### Table of ionisation energy and minimum direct gap for sheets that contain lead

GPAW calculations at the PBE0@PBE level gave the ionisation energy and minimum direct gap of the 6 sheets that contain lead listed here. All calculations use structures relaxed earlier with PBEsol.

| crystal | ionisation energy (eV) | minimum direct gap (eV) |
|---|---|---|
| PbS | 5.04 | 2.7 |
| PbP | 5.75 | 1.6 |
| PbO | 6.07 | 4.7 |
| Pb3SO6 | 7.07 | 4.5 |
| PbI2 | 7.14 | 4.3 |
| PbBr2 | 7.90 | 4.8 |

PbBr2 has the largest minimum direct gap in the table (4.8 eV), and PbP has the smallest (1.6 eV). The minimum direct gap tends to be larger where the ionisation energy is higher. PbI2 runs against this: its ionisation energy is higher than that of PbO (7.14 eV against 6.07 eV), but its minimum direct gap is smaller (4.3 eV against 4.7 eV).